This section reports calculated values of the band gap and ionisation energy for 6 films that contain bromine. All calculations were carried out in GPAW at the PBE+D3(BJ) level. The underlying structures are those obtained from an earlier relaxation with PBEsol.

```
crystal	crystal structure	film	band gap (eV)	ionisation energy (eV)
Cd2AsBr(11-20)	P3m1	8.3 Å	0.4	4.9
Cu2BrCl(010)	Pmc2_1	19.8 Å	0.9	5.0
Ca2BrCl3(11-20)	P-6m2	11.8 Å	4.1	6.1
K2BrCl(11-20)	R-3m	9.0 Å	4.1	5.7
Mg3H2Br2Cl2(100)	–	7 Å, Br at the surface	4.1	7.3
CaBr2(001)	Pnnm	10.8 Å	4.3	6.3
```

Crystals with a larger band gap tend to have a higher ionisation energy as well, although the relation is not strict. Against this tendency, CaBr2(001) has a larger band gap than Mg3H2Br2Cl2(100) (4.3 eV and 4.1 eV) but a lower ionisation energy (6.3 eV and 7.3 eV).